Below are volume per atom and density of 16 crystals of four elements. None of the values is measured. They were computed in SevenNet 0.13.0 with SevenNet-0. The mean atomic mass column needs no calculation. The formula alone fixes it.

```
crystal      structure  volume per atom (Å³)  mean atomic mass (u)  density (g/cm³)
Ba2CrHgS4       P4/mmm                 29.67                 81.94              4.6
AlIn2SbAs2        Imm2                 29.63                 88.04              4.9
Zn2AlCuTe4         I-4                 28.76                 91.46              5.3
Zr3Hf2NbZn6       Cmm2                 18.46                 92.99              8.4
SmTi2AlN        P4/mmm                 17.38                 57.42              5.5
KAgHN              R3m                 16.95                 40.50              4.0
MgHgNF            P3m1                 15.89                 64.47              6.7
ZrHfSO3           Amm2                 15.07                 58.30              6.4
Sr2CdWO6          Imm2                 14.71                 56.75              6.4
Na2CuW2O8          P-1                 12.87                 46.55              6.0
YSc2InN4        P4/mmm                 12.85                 43.71              5.6
Na6Li2HfO6          P1                 12.50                 28.42              3.8
MnCoNi5Pt         Pmmm                 11.66                 75.30             10.7
ScTa2AlO8         Imm2                 11.39                 46.82              6.8
Al2Ga2SiO8          Cm                 10.34                 26.88              4.3
MnFe2Ni3B6        Amm2                  8.10                 33.96              7.0
```

The mean atomic mass and the volume per atom tend to rise together. Crystals with a higher mean atomic mass mostly have a larger volume per atom. MnCoNi5Pt goes against this trend. Its mean atomic mass is higher than that of KAgHN, 75.30 u against 40.50 u. Yet its volume per atom is smaller, 11.66 Å³ against 16.95 Å³. The 6 crystals that contain oxygen have a mean volume per atom of 12.81 Å³. The others average 18.93 Å³. Zn2AlCuTe4 and Zr3Hf2NbZn6 have nearly the same mean atomic mass: 91.46 u and 92.99 u. Their volumes per atom differ clearly: 28.76 Å³ and 18.46 Å³. The largest volume per atom belongs to Ba2CrHgS4, at 29.67 Å³. The smallest belongs to MnFe2Ni3B6, at 8.10 Å³.